For 10 crystals of three elements, the table gives the density, net spin moment per atom and mean nearest-neighbour distance calculated with PBEsol in SIESTA. Mean atomic masses in the table follow from the formulas and are not results of the calculations.

| crystal | structure | density (g/cm³) | net moment per atom (μB) | mean atomic mass (u) | mean nearest-neighbour distance (Å) |
|---|---|---|---|---|---|
| CrBiO3 | R3c | 8.88 | 0.0 | 62 | 2.05 |
| Ni2CuO3 | C2/m | 7.11 | 0.1 | 38 | 2.00 |
| NbV3O8 | P2/m | 5.03 | 0.3 | 31 | 1.91 |
| NbV3O8 | C2/m | 5.06 | 0.3 | 31 | 1.94 |
| CsVCl3 | P6_3/mmc | 3.78 | 0.5 | 58 | 2.66 |
| NaCoF3 | Cmcm | 4.18 | 0.6 | 28 | 2.07 |
| CrAgTe2 | R3m | 6.77 | 0.8 | 104 | 2.72 |
| FeNiF4 | Cmmm | 4.58 | 1.0 | 32 | 2.00 |
| MnGaPt2 | Heusler | 14.74 | 1.0 | 129 | 2.66 |
| FeNi2Pt | Pmmm | 12.80 | 1.1 | 92 | 2.50 |

The largest mean nearest-neighbour distance in the table belongs to CrAgTe2 (2.72 Å), the smallest to NbV3O8 (P2/m) (1.91 Å). In most cases, the crystals whose mean atomic mass is higher also have a larger mean nearest-neighbour distance. Compared with NaCoF3, Ni2CuO3 has the higher mean atomic mass (38 u against 28 u), yet its mean nearest-neighbour distance, at 2.00 Å against 2.07 Å, is smaller.